Tabulated maximum atomic spin moment and maximum gap near the Fermi level of point defects in crystals that contain hafnium

The table below lists the maximum atomic spin moment and maximum gap near the Fermi level of 15 point defects in crystals that contain hafnium, calculated with r2SCAN in VASP. The crystal structures used in these calculations had previously been relaxed with PBEsol.

| crystal | crystal structure | defect | max. spin moment of an atom (μB) | max. gap near the Fermi level (eV) |
|---|---|---|---|---|
| Sr3HfTi2O9 | Cmmm | Ga-doped, cell of 30 atoms | 0.08 | 3.0 |
| Cs2HfF6 | P-3m1 | Cs vacancy, cell of 26 atoms | 0.10 | 8.3 |
| HfSiO4 | F-43m | Ga-doped, cell of 24 atoms | 0.11 | 5.2 |
| Hf3TiO8 | I-42m | La-doped, cell of 24 atoms | 0.14 | 3.6 |
| HfZn2GeO6 | R3 | Zn vacancy (site 2 of 2), cell of 39 atoms | 0.17 | 3.9 |
| ZrHfO4 | P-4m2 | 25% Bi | 0.18 | 3.4 |
| HfTi3O8 | P2/m | Ta-doped, cell of 24 atoms | 0.21 | 2.5 |
| Rb2Hf2O5 | P4/mmm | Hf vacancy, cell of 35 atoms | 0.50 | 2.8 |
| HfTiO4 | Pmc2_1 | 12.5% N | 0.56 | 0.9 |
| ZrHfTi2O8 | P2 | Ti vacancy (site 2 of 2), cell of 23 atoms | 0.58 | 2.3 |
| ZrHfSi2O8 | I-4 | Cl-doped, cell of 24 atoms | 0.61 | 4.3 |
| HfSnO4 | Cmmm | Sn vacancy, cell of 23 atoms | 0.69 | 2.5 |
| Hf3Ti3N4O6 | Cm | Hf vacancy (site 1 of 3), cell of 47 atoms | 1.16 | 1.1 |
| HfTi2VO8 | P2/m | O vacancy (next to 2 Ti and 1 V), cell of 23 atoms | 1.76 | 1.6 |
| HfCrCuSe4 | P2/m | Cu-on-Cr antisite, cell of 28 atoms | 3.08 | 0.2 |

The largest maximum atomic spin moment in the table belongs to the Cu-on-Cr antisite in HfCrCuSe4 (3.08 μB), the smallest to Ga-doped Sr3HfTi2O9 (0.08 μB). Crystals with a larger maximum atomic spin moment tend to have a smaller maximum gap near the Fermi level. The trend does not hold for Cl-doped ZrHfSi2O8 and Ga-doped Sr3HfTi2O9. Although the maximum atomic spin moment of Cl-doped ZrHfSi2O8 is larger, at 0.61 μB compared with 0.08 μB, its maximum gap near the Fermi level is larger: 4.3 eV against 3.0 eV.